# Crystals that contain silicon compared by density and mean nearest-neighbour distance

We calculated the density and mean nearest-neighbour distance of 9 crystals that contain silicon with PBE, using VASP 6.6.1, and list them in the table. The mean atomic mass needs no calculation of the crystal, since it follows from the formula alone.

<table>
<tr><th>crystal</th><th>structure</th><th>density (g/cm³)</th><th>mean nearest-neighbour distance (Å)</th><th>mean atomic mass (u)</th></tr>
<tr><td>PdPtSiGe</td><td>Pm</td><td>10.45</td><td>2.4836</td><td>101</td></tr>
<tr><td>W3MoSi8</td><td>Immm</td><td>8.84</td><td>2.6069</td><td>73</td></tr>
<tr><td>HfTiSi2Ge2</td><td>C2</td><td>7.33</td><td>2.6428</td><td>71</td></tr>
<tr><td>HfSi4Ge5</td><td>I-4m2</td><td>4.67</td><td>2.4482</td><td>65</td></tr>
<tr><td>ZrWSi4</td><td>Amm2</td><td>6.94</td><td>2.5948</td><td>65</td></tr>
<tr><td>Si5Pb</td><td>P2/m</td><td>4.16</td><td>2.4194</td><td>58</td></tr>
<tr><td>Nb3VSiC3</td><td>P3m1</td><td>6.78</td><td>2.2282</td><td>49</td></tr>
<tr><td>CoNi3Si2</td><td>P-3m1</td><td>7.39</td><td>2.3334</td><td>49</td></tr>
<tr><td>CdSiGeSnO7</td><td>P1</td><td>5.18</td><td>1.7751</td><td>40</td></tr>
</table>

The largest mean nearest-neighbour distance belongs to HfTiSi2Ge2 (2.6428 Å) and the smallest to CdSiGeSnO7 (1.7751 Å). Crystals with a larger mean nearest-neighbour distance tend to have a higher mean atomic mass as well. One exception is HfTiSi2Ge2, which has a larger mean nearest-neighbour distance than PdPtSiGe (2.6428 Å against 2.4836 Å) but a lower mean atomic mass (71 u against 101 u).